## Log entry: band gaps of crystals that contain gallium

For 16 crystals that contain gallium I ran G0W0@LDA calculations in ABINIT to get the band gaps. The values are in the table. I used structures relaxed beforehand with PBE. The mean atomic mass is not a result of the calculations. It follows from the formula.

\begin{tabular}{lrrr}
\hline
crystal & structure & mean atomic mass (u) & band gap (eV) \\
\hline
Al2GaN3 & P3m1 & 27.62 & 4.22 \\
LiGaC & P6\_3/mmc & 29.56 & 1.86 \\
GaAlN2 & P3m1 & 31.18 & 4.12 \\
Sc2GaN3 & P-3m1 & 33.61 & 1.95 \\
GaAlP2 & P-4m2 & 39.66 & 2.32 \\
CaGaGeH & P3m1 & 45.86 & 0.86 \\
Ga2CS & P3m1 & 45.88 & 1.69 \\
SrGaSiH & P3m1 & 46.61 & 0.94 \\
Ga2InN3 & P-3m1 & 49.38 & 1.13 \\
GaP & wurtzite & 50.35 & 1.96 \\
AlGaInP3 & P3m1 & 50.74 & 1.62 \\
GaInN2 & P3m1 & 53.14 & 0.82 \\
Ga2AsP & P-4m2 & 61.34 & 1.30 \\
GaInP2 & P3m1 & 61.62 & 1.04 \\
GaAlAs2 & P3m1 & 61.64 & 1.03 \\
Ga3As2P & P3m1 & 65.00 & 0.89 \\
\hline
\end{tabular}

The band gap of Al2GaN3, 4.22 eV, is the largest band gap here, while that of GaInN2, 0.82 eV, is the smallest band gap. On the whole the band gap falls as the mean atomic mass rises, with some exceptions. One exception is Ga2AsP: its mean atomic mass is higher than that of CaGaGeH (61.34 u against 45.86 u), yet its band gap is larger (1.30 eV against 0.86 eV). GaAlP2 and LiGaC likewise do not fit. I get a higher mean atomic mass for GaAlP2 (39.66 u) than for LiGaC (29.56 u), and still the band gap of GaAlP2 (2.32 eV) is larger than that of LiGaC (1.86 eV). The 5 crystals that contain aluminium have a mean band gap of 2.66 eV, the others one of 1.31 eV.

Some of these crystals exist only on paper, and nothing in these calculations tells me whether they can be made.